### Calculated volume per atom, formation energy and effective electron mass for a set of crystals that contain aluminium

The following table reports calculated values of the volume per atom, formation energy and effective electron mass for 13 crystals that contain aluminium, obtained at the PBEsol level in VASP 6.6.1.

| crystal | structure | volume per atom (Å³) | formation energy (eV/atom) | electron mass (mₑ) |
|---|---|---|---|---|
| NbAl2SbO8 | Cm | 11.82 | -2.52 | 0.60 |
| YAl4N5 | Immm | 9.67 | -1.28 | 0.44 |
| YSc4Al4GaN10 | C2 | 10.24 | -1.49 | 0.43 |
| Sc2Al3InCd3O12 | Cm | 11.97 | -2.42 | 0.36 |
| BaAlGaCl2O3 | P-62c | 16.44 | -2.34 | 0.36 |
| Al5InP6 | P31m | 21.18 | -0.51 | 0.33 |
| LuAl4In3O12 | R3 | 10.19 | -2.61 | 0.31 |
| Al2Ga3N5 | I-4m2 | 11.00 | -0.97 | 0.23 |
| Al2CdTe2Se2 | Ama2 | 28.70 | -0.53 | 0.21 |
| YAl2InN4 | P4/mmm | 11.34 | -0.78 | 0.16 |
| Al5InSb6 | P31m | 30.10 | -0.10 | 0.15 |
| AlGa4In3N8 | Pm | 12.72 | -0.45 | 0.11 |
| AlGa3In2As5P | Cm | 23.96 | -0.28 | 0.04 |

On the whole, the formation energy and the volume per atom rise together: where the formation energy is higher, the volume per atom is usually larger too. One departure from the trend concerns YAl4N5 and NbAl2SbO8. Although the formation energy of YAl4N5 is higher, at -1.28 eV/atom compared with -2.52 eV/atom, its volume per atom is smaller, 9.67 Å³ against 11.82 Å³.

Calculations of this kind do not show whether all of these crystals can be made, and some of them exist only on paper.